**Screening results: Young's modulus and mean nearest-neighbour distance for crystals of three elements**

This table brings together the Young's modulus and mean nearest-neighbour distance of 11 crystals of three elements. The numbers come from calculations with PBE+D3(BJ) in CP2K. Mean atomic masses are included for reference. They come from the formulas, not from the calculations.

```
crystal,Young's modulus (GPa),mean atomic mass (u),mean nearest-neighbour distance (Å)
In4AsP3 (P-43m),76.6,78.4,2.576
GaAlP2 (R3m),127.2,39.7,2.360
Rb4PBr (P-6m2),15.1,75.5,3.405
SrAgAs (P6_3/mmc),87.4,90.1,2.852
Cd3TeSe2 (P-3m1),72.8,103.8,2.876
CdSnAs2 (R-3m),77.8,95.2,2.836
BiSbTe3 (R3m),62.1,142.7,3.079
Cd4TeSe3 (P-43m),35.3,101.8,2.690
CdSnAs2 (P-4m2),54.8,95.2,2.642
MgGeO3 (R-3),237.8,29.0,1.918
CsPbBr3 (cubic perovskite),24.1,116.0,3.212
```

Crystals with a higher Young's modulus mostly have a smaller mean nearest-neighbour distance, though the trend is not strict. An exception to this trend shows up with SrAgAs and CdSnAs2 (P-4m2). Although SrAgAs has the higher Young's modulus of the two (87.4 GPa against 54.8 GPa), its mean nearest-neighbour distance is larger, at 2.852 Å against 2.642 Å.

Cd3TeSe2 does not follow the tendency either. Its Young's modulus of 72.8 GPa is higher than the 35.3 GPa of Cd4TeSe3, while its mean nearest-neighbour distance of 2.876 Å is larger than that of Cd4TeSe3, which is 2.690 Å. MgGeO3 stands out with the highest Young's modulus in the table (237.8 GPa), and Rb4PBr has the lowest Young's modulus (15.1 GPa).